For 14 crystals that contain oxygen, effective hole mass and density were calculated with PBEsol in SIESTA and are tabulated below.

| crystal | structure | hole mass (mₑ) | density (g/cm³) |
|---|---|---|---|
| Ba2TaAsO6 | Fm-3m | 0.328 | 7.33 |
| TiO2 | Pbcn | 1.493 | 4.35 |
| Na2CaSiO4 | I-42m | 3.443 | 2.94 |
| Ca2LaTaO6 | C2/m | 2.117 | 5.85 |
| K2CaSiO4 | I-42m | 2.391 | 2.74 |
| Ba3SrTaNbO9 | P3m1 | 1.681 | 6.59 |
| TaNbO5 | P2/m | 1.705 | 4.94 |
| SiGeSn2O8 | C2/m | 1.702 | 6.09 |
| Li2AlGaO4 | C222_1 | 2.671 | 3.30 |
| LuAl2GaO6 | R3 | 1.786 | 6.55 |
| CaZrGa2O6 | R32 | 1.138 | 5.63 |
| Na2WO4 | spinel | 4.211 | 5.15 |
| PbTiO3 | cubic perovskite | 0.419 | 8.29 |
| NaTaO2 | P6_3/mmc | 0.618 | 9.05 |

A higher density tends to go with a smaller effective hole mass. Compared with TiO2, Ca2LaTaO6 has a higher density, 5.85 g/cm³ against 4.35 g/cm³, but a larger effective hole mass, 2.117 mₑ against 1.493 mₑ. A mean density of 3.92 g/cm³ holds for the 3 crystals that contain silicon, compared with 6.09 g/cm³ for the others.